Below are 11 crystals that contain iridium with their elastic constant C11, bulk modulus and maximum zone-centre phonon frequency without LO shift. All values were calculated with PET-OMat-S in UPET.

\begin{tabular}{lrrrr}
\hline
crystal & structure & C11 (GPa) & bulk modulus (GPa) & max. phonon at Γ, no LO shift (cm⁻¹) \\
\hline
NiIr3 & P4/mmm & 547.4 & 293.8 & 242.7 \\
Ir7Sb & Fm-3m & 446.2 & 297.9 & 197.6 \\
Co2NiIr & P-6m2 & 372.6 & 203.0 & 274.8 \\
Co2NiIr & P4/mmm & 343.0 & 154.5 & 236.0 \\
Co6NiIr & P-6m2 & 312.6 & 176.8 & 263.6 \\
Ni3Ir3Si2Ge & P-6 & 284.9 & 220.1 & 393.4 \\
V2IrRuO6 & R3 & 230.8 & 208.1 & 592.8 \\
AlCoCuIr & F-43m & 219.3 & 188.2 & 317.8 \\
Ti2CuIr & P4/mmm & 213.4 & 169.1 & 306.3 \\
Al4Ni3Cu2Ir & P3m1 & 206.2 & 140.9 & 380.2 \\
CrCoIrPb & F-43m & 182.9 & 148.2 & 193.1 \\
\hline
\end{tabular}

Broadly, the higher the bulk modulus, the higher the elastic constant C11, though the rule is not strict. The trend breaks down for V2IrRuO6 and Co2NiIr (P4/mmm). Although V2IrRuO6 has the higher bulk modulus of the two (208.1 GPa and 154.5 GPa), its elastic constant C11 is lower than that of Co2NiIr (P4/mmm) (230.8 GPa and 343.0 GPa). Comparing Ni3Ir3Si2Ge with Co2NiIr (P-6m2) turns up another exception. The bulk modulus of Ni3Ir3Si2Ge is higher at 220.1 GPa, against 203.0 GPa for Co2NiIr (P-6m2), whereas its elastic constant C11 is lower, at 284.9 GPa against 372.6 GPa. The bulk modulus is highest for Ir7Sb, at 297.9 GPa, and lowest for Al4Ni3Cu2Ir, at 140.9 GPa.